Computed density, mean nearest-neighbour distance and formation energy for crystals of space group I4/mmm

Calculations with PBE, run in GPAW, provide the density, mean nearest-neighbour distance and formation energy of the 10 crystals of space group I4/mmm below.

\begin{tabular}{lrrr}
\hline
crystal & density (g/cm³) & mean nearest-neighbour distance (Å) & formation energy (eV/atom) \\
\hline
In2Ag & 8.062 & 3.055 & 0.013 \\
Al2Pb & 6.413 & 2.969 & 0.218 \\
TaPd3 & 13.364 & 2.776 & -0.479 \\
CuAgSn & 8.457 & 2.745 & 0.038 \\
Al3W & 7.200 & 2.715 & -0.098 \\
Si2Sn & 4.915 & 2.683 & 0.389 \\
Cu3AuBr4 & 6.860 & 2.677 & -0.067 \\
CaSe2 & 3.810 & 2.657 & -1.164 \\
TaMn4Al8 & 5.659 & 2.536 & -0.241 \\
CaFe2P2 & 4.847 & 2.379 & -0.839 \\
\hline
\end{tabular}

At 3.055 Å, the mean nearest-neighbour distance of In2Ag is the largest in the table. The smallest mean nearest-neighbour distance belongs to CaFe2P2, with 2.379 Å. Crystals with a larger mean nearest-neighbour distance tend to have a higher density as well, though not in every case. One exception involves In2Ag and TaPd3. The mean nearest-neighbour distance of In2Ag (3.055 Å) exceeds that of TaPd3 (2.776 Å), while its density (8.062 g/cm³) is lower than that of TaPd3 (13.364 g/cm³).